### Maximum zone-centre phonon frequency without LO shift, formation energy and volume per atom of crystals that contain lithium

The table covers 7 crystals that contain lithium. Each row gives the maximum zone-centre phonon frequency without LO shift, formation energy and volume per atom as calculated with r2SCAN in the unnamed plane-wave code.

```
crystal,structure,"max. phonon at Γ, no LO shift (cm⁻¹)",formation energy (eV/atom),volume per atom (Å³)
CaLiF3,cubic perovskite,591,-3.658,10.1
Cs2LiLaCl6,Fm-3m,275,-2.468,30.9
LiReO4,Fd-3m,1019,-1.945,13.6
Na5LiS6,Amm2,473,-1.011,21.5
LiCuS,P6_3/mmc,362,-0.809,14.8
LiAu2,CdI2 type,405,-0.343,16.1
LiSiPb,P6_3/mmc,307,0.134,21.2
```

Of all entries, LiReO4 has the highest maximum zone-centre phonon frequency without LO shift (1019 cm⁻¹), while the maximum zone-centre phonon frequency without LO shift of Cs2LiLaCl6 is lowest (275 cm⁻¹). There is a tendency for the volume per atom to be smaller where the maximum zone-centre phonon frequency without LO shift is higher. The trend breaks for Na5LiS6 and LiCuS. Although Na5LiS6 has the higher maximum zone-centre phonon frequency without LO shift of the two (473 cm⁻¹ and 362 cm⁻¹), its volume per atom is larger, at 21.5 Å³ against 14.8 Å³.